Below are 6 films that contain chlorine with their ionisation energy, minimum direct gap and electron affinity, each calculated with rSCAN using VASP. The calculations use crystal structures relaxed beforehand with another method, r2SCAN.

| crystal | crystal structure | film | ionisation energy (eV) | minimum direct gap (eV) | electron affinity (eV) |
|---|---|---|---|---|---|
| CaCl2(001) | Pnnm | 6.2 Å | 6.9 | 5.5 | 1.50 |
| KCl(110) | rock salt | 6.6 Å | 6.0 | 4.9 | 1.12 |
| CdCl2(001) | Pnnm | 3.9 Å | 8.3 | 4.0 | 4.30 |
| YTeCl(11-20) | P6_3mc | 8.5 Å | 5.6 | 2.2 | 3.48 |
| InCl(001) | Cmcm | 13.4 Å | 5.2 | 2.0 | 3.26 |
| SrCaPCl(110) | P4/mmm | 15.2 Å | 3.5 | 0.9 | 2.57 |

No crystal here exceeds CaCl2(001) in minimum direct gap (5.5 eV), and none falls below SrCaPCl(110) (0.9 eV). In most pairs of crystals, the one with the higher ionisation energy also has the larger minimum direct gap. Compared with CaCl2(001), CdCl2(001) has a higher ionisation energy (8.3 eV against 6.9 eV) and still a minimum direct gap that is smaller (4.0 eV against 5.5 eV).